Films that contain silicon: density of states near the Fermi level and work function

Here we have 9 films that contain silicon, and the table gives their density of states near the Fermi level and work function as we calculate them with PBEsol in CP2K. The geometry comes from another method: we relax each crystal structure with PBE before computing anything else.

| crystal | crystal structure | film | DOS within 0.2 eV of the Fermi level (states/eV per atom) | work function (eV) |
|---|---|---|---|---|
| ZrTiSi2Ge2(110) | F222 | 4.4 Å | 0.47 | 3.8 |
| CoNi2Si6(100) | I4/mmm | 7.6 Å | 0.28 | 5.0 |
| WSiC2(11-20) | P3m1 | 9.3 Å | 0.35 | 4.6 |
| NiPdRuSi6(100) | I4mm | 5.9 Å | 0.40 | 4.9 |
| TaSi2(0001) | P6_422 | 11.0 Å | 0.72 | 4.5 |
| NiSi(001) | – | 8 Å, Si at the surface | 0.47 | 4.7 |
| NbWSi2Ge2(010) | Amm2 | 7.0 Å | 0.70 | 4.4 |
| TaMnSi4(100) | C2/m | 15.6 Å | 0.43 | 4.8 |
| NbMo3Si2Ge2(100) | – | 10 Å, Nb at the surface | 0.64 | 4.1 |

- TaSi2(0001) has the highest density of states near the Fermi level in the table, 0.72 states/eV per atom, and CoNi2Si6(100) has the lowest, 0.28 states/eV per atom.
- When the density of states near the Fermi level goes up, the work function mostly goes down.
- Compare TaSi2(0001) with ZrTiSi2Ge2(110). With 0.72 states/eV per atom against 0.47 states/eV per atom, TaSi2(0001) has the higher density of states near the Fermi level, yet its work function of 4.5 eV comes out larger than the 3.8 eV we find for ZrTiSi2Ge2(110).
- Averaging the density of states near the Fermi level over the 3 crystals that contain nickel gives 0.38 states/eV per atom. Over the remaining crystals it gives 0.55 states/eV per atom.